Crystals that contain sulfur: band gaps

Below are 11 crystals that contain sulfur with their band gaps. The values come from PBE+D4 calculations run in the unnamed plane-wave code. No calculation lies behind the mean atomic mass. It follows directly from the formula.

| crystal | mean atomic mass (u) | band gap (eV) |
|---|---|---|
| BeSO4 (I-4) | 17.5 | 7.03 |
| BeS (zinc blende) | 20.5 | 3.08 |
| MgS (rock salt) | 28.2 | 2.83 |
| Na2S (antifluorite) | 26.0 | 2.52 |
| K2S (antifluorite) | 36.8 | 2.39 |
| GeS2 (I-42d) | 45.6 | 2.23 |
| MoS2 (P6_3/mmc) | 53.4 | 0.88 |
| MoS2 (R3m) | 53.4 | 0.84 |
| ZrS2 (CdI2 type) | 51.8 | 0.83 |
| CuInS2 (chalcopyrite) | 60.6 | 0.04 |
| ZnS (rock salt) | 48.7 | 0.00 |

- The band gap is largest for BeSO4, at 7.03 eV, and smallest for ZnS, at 0.00 eV.
- Where the band gap is larger, the mean atomic mass is mostly lower.
- Compare MoS2 (P6_3/mmc) with ZnS. With 0.88 eV against 0.00 eV, MoS2 (P6_3/mmc) has the larger band gap. Its mean atomic mass, however, is higher, at 53.4 u against 48.7 u.

Band gaps from PBE+D4 usually fall short of measured values.